The table below lists the volume per atom and density of 8 crystals of space group P4/mmm, calculated at the PBE level with VASP.

```json
[
  {"crystal": "TaGaGeSe", "volume per atom (Å³)": 19.85, "density (g/cm³)": 8.41},
  {"crystal": "TiPdSe2", "volume per atom (Å³)": 16.82, "density (g/cm³)": 7.71},
  {"crystal": "TlS2", "volume per atom (Å³)": 24.07, "density (g/cm³)": 6.17},
  {"crystal": "GaAs5", "volume per atom (Å³)": 32.01, "density (g/cm³)": 3.84},
  {"crystal": "SiSbS3", "volume per atom (Å³)": 27.00, "density (g/cm³)": 3.03},
  {"crystal": "CaAl4O", "volume per atom (Å³)": 19.93, "density (g/cm³)": 2.28},
  {"crystal": "KCl", "volume per atom (Å³)": 28.29, "density (g/cm³)": 2.19},
  {"crystal": "RbAl2", "volume per atom (Å³)": 43.68, "density (g/cm³)": 1.77}
]
```

There is a general tendency for the volume per atom to be smaller where the density is higher. Compare GaAs5 with CaAl4O: density 3.84 g/cm³ against 2.28 g/cm³, volume per atom 32.01 Å³ against 19.93 Å³. Here the higher density comes with a larger volume per atom, contrary to the tendency. The higher density of GaAs5 follows from its heavier atoms. Its mean atomic mass is 74 u, against 27 u for CaAl4O, which outweighs its larger volume per atom. RbAl2 shows the largest volume per atom in the table, at 43.68 Å³, whilst TiPdSe2 shows the smallest, at 16.82 Å³.